Phosphorus vacancies in crystals that contain phosphorus: computed density of states near the Fermi level and defect formation energy

We calculated density of states near the Fermi level and defect formation energy for 10 phosphorus vacancies in crystals that contain phosphorus with PBEsol in VASP, and the results are collected in the table below.

```
crystal,crystal structure,defect,DOS within 0.4 eV of the Fermi level (states/eV per atom),defect formation energy (eV)
Al2Ga2PN3,P3m1,"P vacancy, cell of 31 atoms",0.11,0.07
LiLaSnP2,Pmmm,"P vacancy, cell of 29 atoms",0.36,1.14
WP,I4_1md,"P vacancy, cell of 35 atoms",0.50,1.44
Ga2SbP,P3m1,"P vacancy, cell of 35 atoms",0.16,1.60
Ti5P4C,R-3m,"P vacancy (site 1 of 2), cell of 29 atoms",0.54,1.72
TiP,rock salt,"P vacancy, cell of 31 atoms",0.63,2.26
ZrCuSiP,P4/nmm,"P vacancy, cell of 31 atoms",0.22,2.51
AlB2AsP2,Cm,"P vacancy (3-fold site), +3% biaxial strain in the (10-10) plane, cell of 23 atoms",0.22,2.58
SrCuP,P6_3/mmc,"P vacancy, cell of 23 atoms",0.26,3.68
TaNbAsP,Cm,"P vacancy (site 1 of 2), cell of 23 atoms",0.40,4.73
```

The highest defect formation energy in the table belongs to the P vacancy in TaNbAsP, at 4.73 eV, and the lowest to the P vacancy in Al2Ga2PN3, at 0.07 eV. Knowing the density of states near the Fermi level of a crystal here tells you little about its defect formation energy. Quick note on the defects: they are neutral, and the energies assume exchange of atoms with the pure elements.